### Values of effective hole mass and band gap for crystals of three elements

The following 7 crystals of three elements are shown with effective hole mass and band gap. The calculations used r2SCAN+rVV10 and were run in VASP. The mean atomic mass was not calculated with the other values. It is taken from the formula.

| crystal | hole mass (mₑ) | mean atomic mass (u) | band gap (eV) |
|---|---|---|---|
| VBiC2 (R3m) | 0.6 | 71.0 | 0.31 |
| TiPtS4 (P2/m) | 0.6 | 61.9 | 0.69 |
| Al2SeS (P-6m2) | 0.6 | 41.2 | 1.54 |
| Al5GaN6 (P31m) | 0.7 | 24.1 | 4.43 |
| WMoSe4 (C2/m) | 0.9 | 99.3 | 1.04 |
| GePS3 (Pc) | 1.4 | 40.0 | 2.35 |
| Cu2ReCl6 (R-3) | 2.1 | 58.4 | 0.81 |

The band gap and the mean atomic mass tend to run opposite. A larger band gap usually comes with a lower mean atomic mass. Not every pair fits. For WMoSe4 the band gap is 1.04 eV, for TiPtS4 it is 0.69 eV, so WMoSe4 has the larger band gap. Its mean atomic mass, 99.3 u, is still higher than that of TiPtS4, 61.9 u. At 4.43 eV, the band gap of Al5GaN6 is the largest here. The band gap of VBiC2, 0.31 eV, is the smallest.